## Point defects in crystals that contain tin: maximum shift of a host atom, defect formation energy, density of states near the Fermi level and outward shift of the neighbours

Below are PBEsol results for 8 point defects in crystals that contain tin. The calculations were run in the unnamed code and give the maximum shift of a host atom, defect formation energy, density of states near the Fermi level and outward shift of the neighbours of each crystal.

```
crystal      crystal structure                                                      defect  max. shift of a host atom (Å)  defect formation energy (eV)  DOS within 0.4 eV of the Fermi level (states/eV per atom)  mean outward shift of neighbours (Å)
Si9GeSn4                   R3m                  Sn vacancy (site 2 of 4), cell of 41 atoms                          0.596                          −0.3                                                       0.18                                  −0.5
Si5GeSnC                    Cm                  Si vacancy (site 4 of 5), cell of 31 atoms                          0.921                           0.2                                                       0.19                                  −0.5
Ni2CuAg3Sn2               Amm2  Ag vacancy (next to 4 Ag, 4 Ni and 4 Sn), cell of 31 atoms                          0.236                           0.3                                                       0.51                                  −0.1
SnSb2Te2S2                R-3m                                Sb vacancy, cell of 27 atoms                          0.313                           0.5                                                       0.37                                  −0.2
BaZnSnSb2               Cmc2_1                         Sn-on-Zn antisite, cell of 30 atoms                          0.339                           0.6                                                       0.30                                   0.2
Sn4S5                     I4/m                   S vacancy (5-fold site), cell of 35 atoms                          0.265                           0.9                                                       0.34                                  −0.1
Ge3Sn                     P3m1                                Sn vacancy, cell of 35 atoms                          0.678                           1.9                                                       0.21                                  −0.6
Si5Ge5SnC                   Pm            C-on-Ge antisite (site 1 of 5), cell of 24 atoms                          0.436                           2.1                                                       0.18                                  −0.3
```

The mean density of states near the Fermi level is 0.19 states/eV per atom for the 4 crystals that contain germanium. It is 0.38 states/eV per atom for all other crystals listed. Crystals with a higher density of states near the Fermi level tend to have a smaller maximum shift of a host atom. The trend is not strict. Compare the Sn vacancy in Ge3Sn with the C-on-Ge antisite in Si5Ge5SnC. The density of states near the Fermi level is 0.21 states/eV per atom for the Sn vacancy in Ge3Sn and 0.18 states/eV per atom for the C-on-Ge antisite in Si5Ge5SnC. The maximum shift of a host atom, however, is 0.678 Å for the Sn vacancy in Ge3Sn and 0.436 Å for the C-on-Ge antisite in Si5Ge5SnC, so that of the Sn vacancy in Ge3Sn is larger.

Only neutral defects are included. Their energies assume that atoms are exchanged with the pure elements.